## Calculated formation energy, Young's modulus and bulk modulus of crystals of three elements

The table lists the formation energy, Young's modulus and bulk modulus of 13 crystals of three elements, which we calculate with PET-OMAD-S in UPET 0.3.1.

```
crystal	formation energy (eV/atom)	Young's modulus (GPa)	bulk modulus (GPa)
Hf6CN5 (C2/m)	-1.82	409	262
WMo3N4 (P2/m)	-0.57	511	352
SrAl2Si2 (P-3m1)	-0.30	88	58
In3AsP2 (Imm2)	-0.20	76	61
BaIr2P2 (I4/mmm)	-0.87	141	98
InAu2Sb3 (P3m1)	0.14	16	56
Nb3CN2 (C2/m)	-1.02	343	288
Si2Ge2C (Cm)	0.28	165	108
Si3GeSn2 (Imm2)	0.11	80	62
CdHg2S3 (Cm)	-0.33	41	59
InAlN2 (I-42d)	-0.73	192	162
Ti3NbN4 (Cmmm)	-1.77	375	267
Si7GeSn4 (Pm)	0.10	82	64
```

Of all crystals listed, WMo3N4 shows the highest Young's modulus, at 511 GPa, while InAu2Sb3 shows the lowest, at 16 GPa. The Young's modulus mostly increases along with the bulk modulus: a higher bulk modulus usually comes with a higher Young's modulus. Compared with SrAl2Si2, In3AsP2 has a higher bulk modulus (61 GPa against 58 GPa) but a lower Young's modulus (76 GPa against 88 GPa), contrary to the trend. The 5 crystals that contain nitrogen have a mean Young's modulus of 366 GPa, and the others one of 86 GPa.